### Crystals that contain selenium: band gaps

This table gives calculated band gaps for 14 crystals that contain selenium. The method is SCAN, and the calculations were done in GPAW 26.7.0. The crystal structures were relaxed beforehand with PBE. The mean atomic mass is not a calculated result. It follows from the chemical formula.

```json
[
  {"crystal": "Ga2Tl2Te3Se", "structure": "Cmcm", "band gap (eV)": 0.79, "mean atomic mass (u)": 126},
  {"crystal": "CdPbTeSe", "structure": "P3m1", "band gap (eV)": 0.89, "mean atomic mass (u)": 132},
  {"crystal": "Cd2TeSe", "structure": "P-4m2", "band gap (eV)": 0.71, "mean atomic mass (u)": 108},
  {"crystal": "Cd2TeSe", "structure": "R3m", "band gap (eV)": 0.46, "mean atomic mass (u)": 108},
  {"crystal": "Co2SeC", "structure": "Pmn2_1", "band gap (eV)": 0.00, "mean atomic mass (u)": 52},
  {"crystal": "CdHgTeSe", "structure": "Pmm2", "band gap (eV)": 0.00, "mean atomic mass (u)": 130},
  {"crystal": "Zn4TeSeS2", "structure": "Pm", "band gap (eV)": 1.25, "mean atomic mass (u)": 67},
  {"crystal": "Ga2Tl2Te3Se", "structure": "Fmm2", "band gap (eV)": 0.74, "mean atomic mass (u)": 126},
  {"crystal": "SnPb2SeS2", "structure": "Cm", "band gap (eV)": 0.56, "mean atomic mass (u)": 113},
  {"crystal": "CdSnSeS", "structure": "P4/mmm", "band gap (eV)": 0.00, "mean atomic mass (u)": 86},
  {"crystal": "MgCdSe2", "structure": "R3m", "band gap (eV)": 1.70, "mean atomic mass (u)": 74},
  {"crystal": "MgHgSe2", "structure": "P6_3mc", "band gap (eV)": 0.51, "mean atomic mass (u)": 96},
  {"crystal": "MgHg3Se2S2", "structure": "P3m1", "band gap (eV)": 0.00, "mean atomic mass (u)": 106},
  {"crystal": "PbSe", "structure": "rock salt", "band gap (eV)": 0.63, "mean atomic mass (u)": 143}
]
```

Cd2TeSe (P-4m2) and MgHg3Se2S2 have nearly the same mean atomic mass, 108 u and 106 u, but clearly different band gaps: 0.71 eV and 0.00 eV. Between the mean atomic mass and the band gap, this table shows no clear connection. Splitting the table helps here. The 3 crystals that contain mercury have a mean band gap of 0.17 eV, the others one of 0.70 eV.